The table contains 9 point defects in crystals that contain indium together with their substitution energy and maximum gap near the Fermi level, which were calculated with PBE in the unnamed code.

| crystal | crystal structure | defect | substitution energy (eV) | max. gap near the Fermi level (eV) |
|---|---|---|---|---|
| ScAl2InO6 | R3 | Y-doped, cell of 40 atoms | 0.039 | 3.2 |
| Sc2GaInO6 | Cm | Cl-doped, cell of 30 atoms | 3.025 | 2.4 |
| Al2GaInO6 | Cm | Cd-doped, cell of 30 atoms | 6.032 | 2.2 |
| AlInO3 | P6_3/mmc | Mg-doped, cell of 30 atoms | 2.556 | 2.1 |
| InGaZnO4 | R3m | H-doped, cell of 28 atoms | 4.265 | 1.7 |
| Ga3InSe4 | – | Hg-doped, sheet, cell of 32 atoms | 1.406 | 1.1 |
| GaIn3O6 | R3 | Cl-doped, cell of 40 atoms | 3.156 | 0.9 |
| Ga2InP3 | Cm | Ge-doped, −3.6% biaxial strain in the (11-20) plane, cell of 24 atoms | 1.475 | 0.4 |
| GaInP2 | Pmn2_1 | Pb-doped, −2.25% biaxial strain in the (001) plane, cell of 32 atoms | 2.202 | 0.4 |

Within this set of crystals, maximum gap near the Fermi level and substitution energy showed no clear connection.